**Crystals of three elements: calculated minimum direct gap and elastic constant C44**

The table below lists the minimum direct gap and elastic constant C44 of 9 crystals of three elements, calculated with LDA in GPAW.

| crystal | structure | minimum direct gap (eV) | C44 (GPa) |
|---|---|---|---|
| ScPtSb | half-Heusler | 1.060 | 70.07 |
| GaAlAs2 | R3m | 0.862 | 37.53 |
| CsPbI3 | cubic perovskite | 0.928 | 3.56 |
| Al3Sb2As | I-4m2 | 0.889 | 41.75 |
| Sc3InN4 | Pm-3m | 0.605 | 155.04 |
| Ca3AsCl3 | Pm-3m | 1.466 | 20.56 |
| Al2CdSe4 | I-4 | 2.029 | 33.01 |
| MgZn2Se3 | I-4m2 | 1.613 | 30.95 |
| SbAsO4 | I4_1/a | 2.326 | 1.02 |

Sc3InN4 tops the table for elastic constant C44 with 155.04 GPa, while SbAsO4 comes last with 1.02 GPa. On the whole, the minimum direct gap tends to fall as the elastic constant C44 rises. Al2CdSe4 and CsPbI3 go against this tendency. Al2CdSe4 has the higher elastic constant C44 (33.01 GPa against 3.56 GPa), yet its minimum direct gap is larger (2.029 eV against 0.928 eV). Another such case is ScPtSb. Its elastic constant C44 is higher than that of GaAlAs2 (70.07 GPa and 37.53 GPa respectively), yet its minimum direct gap is larger (1.060 eV as opposed to 0.862 eV).